### Films that contain copper compared by mean nearest-neighbour distance and density of states near the Fermi level

Here are 19 films that contain copper, with their mean nearest-neighbour distance and density of states near the Fermi level as calculated with PBEsol using VASP 6.6.1.

```
crystal	crystal structure	film	mean nearest-neighbour distance (Å)	DOS within 0.2 eV of the Fermi level (states/eV per atom)
La2CuO4(100)	I4/mmm	4.0 Å	2.0969	0.22
CuAgRu(100)	I4mm	3.9 Å	2.4760	1.34
TiCu2(001)	Cmcm	6.5 Å	2.5482	0.91
GdAl3Cu(100)	I4mm	6.2 Å	2.5473	0.78
LiZr4CuPt2(110)	–	9 Å, Li at the surface	2.8182	1.24
AlCuAg(11-20)	P3m1	7.0 Å	2.5269	0.29
CoCuSiGe(010)	Pmc2_1	5.7 Å	2.3108	0.76
NiCu(001)	C2/m	3.8 Å	2.4205	1.79
Hf2Al3Cu(010)	Cm	8.6 Å	2.5932	0.54
CoNiCu(110)	Imm2	10.1 Å	2.4142	1.13
SrMnCuAs2(100)	I-4m2	8.1 Å	2.5230	0.33
Al3CoNiCu(010)	Amm2	8.2 Å	2.4426	0.49
CuPt2W(110)	P4/mmm	3.9 Å	2.6019	0.85
CuAu(110)	P4/mmm	4.0 Å	2.6134	0.33
NiCu6(001)	C2/m	7.5 Å	2.4613	0.43
CuAg2Sn(100)	Pmn2_1	4.6 Å	2.7426	0.50
LaCoCuGe2(100)	I-4m2	6.2 Å	2.4513	0.71
Mg2TiAl3Cu2(001)	–	14 Å, Ti at the surface	2.5453	0.58
ZnCuSe2(11-20)	R3m	5.8 Å	2.3378	0.90
```

LiZr4CuPt2(110) tops the list for mean nearest-neighbour distance with 2.8182 Å, while La2CuO4(100) comes last with 2.0969 Å. Whatever connection there may be between mean nearest-neighbour distance and density of states near the Fermi level, it does not show up in these numbers. With a mean nearest-neighbour distance of 2.4760 Å against 2.4513 Å, CuAgRu(100) and LaCoCuGe2(100) are close in that respect. Their densities of states near the Fermi level are not, at 1.34 states/eV per atom and 0.71 states/eV per atom.